**Calculated outward shift of the neighbours, maximum shift of a host atom, gap between filled and empty levels and maximum atomic spin moment of point defects in crystals that contain oxygen**

This table collects the calculated outward shift of the neighbours, maximum shift of a host atom, gap between filled and empty levels and maximum atomic spin moment of 10 point defects in crystals that contain oxygen. All values come from PBEsol calculations carried out in Quantum ESPRESSO.

```
crystal    crystal structure                                      defect  mean outward shift of neighbours (Å)  max. shift of a host atom (Å)  gap between filled and empty levels (eV)  max. spin moment of an atom (μB)
Mn3Zn2O8              P6_3mc  O vacancy (next to 3 Mn), cell of 25 atoms                                −0.001                           0.04                                     0.368                               2.4
SrTiO3                   R3m                Sr vacancy, cell of 34 atoms                                 0.079                           0.10                                     0.000                               0.1
CrFeO3                   R-3                Fe vacancy, cell of 39 atoms                                 0.126                           0.19                                     0.063                               3.4
MgZnO2                  P3m1                Mg vacancy, cell of 35 atoms                                 0.207                           0.23                                     0.000                               0.3
HfTi2VO8                  Pm   O vacancy (site 8 of 8), cell of 23 atoms                                −0.044                           0.26                                     0.140                               0.7
BaSrTi2O6                R3m  Ti vacancy (site 1 of 2), cell of 29 atoms                                 0.181                           0.33                                     0.000                               0.5
K6MgO4                P6_3mc          K-on-Mg antisite, cell of 44 atoms                                 0.370                           0.37                                     0.000                               0.2
LiNbO3                   R-3                Nb vacancy, cell of 39 atoms                                 0.334                           0.54                                     0.000                               0.8
FeH2SO5                 C2/c   O vacancy (next to 2 H), cell of 35 atoms                                −0.744                           0.81                                     0.022                               3.4
La5YO9                  P3m1  La vacancy (site 3 of 5), cell of 44 atoms                                 0.348                           0.91                                     0.000                               0.3
```

The values of outward shift of the neighbours span the interval between the O vacancy in FeH2SO5, with −0.744 Å, and the K-on-Mg antisite in K6MgO4, with 0.370 Å. Where the gap between filled and empty levels is larger, the outward shift of the neighbours is generally smaller. Compare the O vacancy in Mn3Zn2O8 with the O vacancy in FeH2SO5: the gap between filled and empty levels is 0.368 eV for the O vacancy in Mn3Zn2O8 and 0.022 eV for the O vacancy in FeH2SO5, so larger for the O vacancy in Mn3Zn2O8, whereas the outward shift of the neighbours of the O vacancy in Mn3Zn2O8, −0.001 Å, is larger than that of the O vacancy in FeH2SO5, −0.744 Å.